# Table: degree of spin polarisation near the Fermi level and maximum atomic spin moment, crystals that contain cobalt

Calculated degree of spin polarisation near the Fermi level and maximum atomic spin moment for 16 crystals that contain cobalt (WC, FLEUR MaX-R8.1). The crystal structures used here come from relaxations done with PBEsol. Mean atomic mass comes straight from the formula, not from the calculations.

| crystal | degree of spin polarisation (%) | mean atomic mass (u) | max. spin moment of an atom (μB) |
|---|---|---|---|
| Co2B (I4/mcm) | 49 | 42.89 | 1.0 |
| AlCo (NiAs type) | 14 | 42.96 | 0.5 |
| Al2CoAg (P4/mmm) | 7 | 55.19 | 0.5 |
| MnCo2 (cubic Laves) | 49 | 57.60 | 3.4 |
| MnCoNi6 (P4/mmm) | 59 | 58.25 | 3.2 |
| Co7Cu (P4/mmm) | 73 | 59.51 | 1.7 |
| Co2NiCu2 (P3m1) | 59 | 60.73 | 1.7 |
| CoCu (C2) | 61 | 61.24 | 1.7 |
| CoCu (CsCl type) | 67 | 61.24 | 1.4 |
| CoCu3 (Cmmm) | 48 | 62.39 | 1.3 |
| GdMgCo4 (F-43m) | 63 | 69.55 | 6.8 |
| GdCo5 (P6/mmm) | 73 | 75.32 | 6.8 |
| Co3Rh2 (Fmmm) | 47 | 76.52 | 1.8 |
| CoPtB (Fmmm) | 52 | 88.27 | 1.1 |
| TaCo2Ru2Mo (Imm2) | 2 | 99.48 | 0.3 |
| CoPt (CsCl type) | 80 | 127.01 | 1.9 |

Where the maximum atomic spin moment is larger, the degree of spin polarisation near the Fermi level tends to be higher as well. Against the trend, MnCo2 has a degree of spin polarisation near the Fermi level of 49 %, lower than the 67 % of CoCu (CsCl type), even though its maximum atomic spin moment of 3.4 μB is larger than the 1.4 μB of CoCu (CsCl type).